On the substitution energy, density of states near the Fermi level and change in volume per atom of gallium-doped crystals

Calculations with PBEsol in the unnamed code gave the substitution energy, density of states near the Fermi level and change in volume per atom listed here for 12 gallium-doped crystals.

| crystal | crystal structure | defect | substitution energy (eV) | DOS within 0.4 eV of the Fermi level (states/eV per atom) | change in volume (%) |
|---|---|---|---|---|---|
| ScB2 | P6/mmm | Ga-doped, cell of 24 atoms | 2.4 | 0.3 | 4.8 |
| AlB2 | P6/mmm | Ga-doped, cell of 72 atoms | 3.3 | 0.1 | 2.4 |
| FeCo3B4 | Pm | Ga-doped, cell of 32 atoms | 2.0 | 0.5 | 1.5 |
| WSi2 | I4/mmm | Ga-doped, cell of 27 atoms | 4.3 | 0.2 | 1.5 |
| ThLaPt4Si4 | Cmmm | Ga-doped, cell of 30 atoms | 0.4 | 0.6 | 0.9 |
| Cu | fcc | Ga-doped, cell of 27 atoms | −0.6 | 0.3 | 0.9 |
| VSiC2 | P3m1 | Ga-doped, cell of 48 atoms | 1.3 | 0.4 | 0.7 |
| MoN | P6_3/mmc | Ga-doped, cell of 32 atoms | 2.2 | 0.4 | 0.5 |
| TaNb3Al12 | P2/m | Ga-doped, cell of 32 atoms | 0.0 | 0.2 | 0.0 |
| TaSi4C5 | P3m1 | Ga-doped, cell of 40 atoms | −0.1 | 0.1 | −0.9 |
| In | I4/mmm | Ga-doped, cell of 32 atoms | 0.1 | 0.4 | −0.9 |
| PbO2 | Pnma | Ga-doped, cell of 24 atoms | −0.2 | 0.7 | −1.8 |

At the top of the range in change in volume per atom stood Ga-doped ScB2 with 4.8 %, and at the bottom Ga-doped PbO2 with −1.8 %. On the whole, the substitution energy rose with the change in volume per atom, though not in every case. Ga-doped Cu and Ga-doped In went against this. Ga-doped Cu had the larger change in volume per atom, 0.9 % against −0.9 %, but its substitution energy, −0.6 eV, was lower than the 0.1 eV of Ga-doped In.